**Calculated band gap, static permittivity and formation energy for crystals that contain titanium**

The table lists band gap, static permittivity and formation energy for 8 crystals that contain titanium. All values were calculated with PBEsol in VASP.

| crystal | structure | band gap (eV) | static relative permittivity | formation energy (eV/atom) |
|---|---|---|---|---|
| SrCaTi2O6 | R3 | 3.614 | 17.86 | -3.20 |
| ZrTiO4 | Pnc2 | 3.116 | 40.69 | -3.32 |
| SrTi2GeO6 | P4mm | 1.179 | 65.90 | -2.78 |
| ZrTi2O6 | C2 | 3.744 | 6.96 | -3.09 |
| TiSnO4 | P6_3mc | 3.890 | 4.82 | -2.18 |
| TiCoBi | half-Heusler | 0.926 | 33.58 | -0.36 |
| Mg2TiO4 | P-3m1 | 4.404 | 9.61 | -2.90 |
| HfTiO4 | Pmc2_1 | 2.752 | 14.80 | -3.27 |

As a tendency, a larger band gap goes with a lower static permittivity. One exception involves SrCaTi2O6 and HfTiO4. Of the two, SrCaTi2O6 has the larger band gap, 3.614 eV to 2.752 eV. Its static permittivity, at 17.86, is higher than the 14.80 of HfTiO4. For the static permittivity, TiSnO4 marks the low end of the table and SrTi2GeO6 the high end.